Calculations with rev-vdW-DF2 in CP2K 2026.2 give the minimum optical phonon frequency, density and maximum zone-centre phonon frequency without LO shift of the 9 crystals that contain carbon collected in the table.

```
crystal,structure,min. optical phonon at Γ (cm⁻¹),density (g/cm³),"max. phonon at Γ, no LO shift (cm⁻¹)"
SrAs2C,R-3m,72.0,3.041,1054
LiCSN,R3m,94.6,1.343,2135
Al2TeC,R3m,110.3,4.108,677
SrP2C,R-3m,114.7,2.196,1257
Sc3TlC,Pm-3m,118.9,6.278,442
TiAlC2,P4/mmm,202.8,4.105,602
ZrNbC2,P4/mmm,216.2,7.125,622
VC,P6_3/mmc,326.1,4.963,723
WC,WC type,587.1,15.649,613
```

On the whole, the density is higher where the minimum optical phonon frequency is higher, though the tendency is not without exceptions. Not every pair fits, however. For LiCSN and SrAs2C the minimum optical phonon frequency is 94.6 cm⁻¹ and 72.0 cm⁻¹, and the density is 1.343 g/cm³ and 3.041 g/cm³, so the higher minimum optical phonon frequency here goes with the lower density. The density ranges from 1.343 g/cm³ for LiCSN to 15.649 g/cm³ for WC.